# Crystals that contain zirconium and their minimum direct gaps

Calculations with revTPSS in VASP gave the minimum direct gaps of 12 crystals that contain zirconium. The table shows the results. Before these calculations, the structures were relaxed with a different method, LDA. The column for mean atomic mass does not come from the calculations. It is taken from the formula.

```
crystal    structure  mean atomic mass (u)  minimum direct gap (eV)
ZrSiO4          Cmmm                    31                      1.5
Sr2ZrTiO6      Fm-3m                    41                      2.6
Zr3Si3N8          R3                    34                      2.6
ZrTiPb2O6       I4mm                    65                      2.6
BaCaZr2O6         Pm                    46                      3.6
ZrTiPb2O6       P4mm                    65                      2.0
BaSrZr2O6       Pmm2                    50                      3.5
Ba2ZrTiO6      Fm-3m                    51                      2.5
Sr2ZrTiO6       P4mm                    41                      2.4
Ba2ZrTiO6       P4mm                    51                      2.1
ZrTiPb2O6     P4/mmm                    65                      1.7
Zr2SiN4           Pm                    38                      2.2
```

In this set, the minimum direct gap does not follow the mean atomic mass in any clear way. With 50 u and 51 u, BaSrZr2O6 and Ba2ZrTiO6 (Fm-3m) hardly differ in mean atomic mass. In minimum direct gap they clearly do, with 3.5 eV and 2.5 eV. The minimum direct gap ranges from 1.5 eV for ZrSiO4 to 3.6 eV for BaCaZr2O6.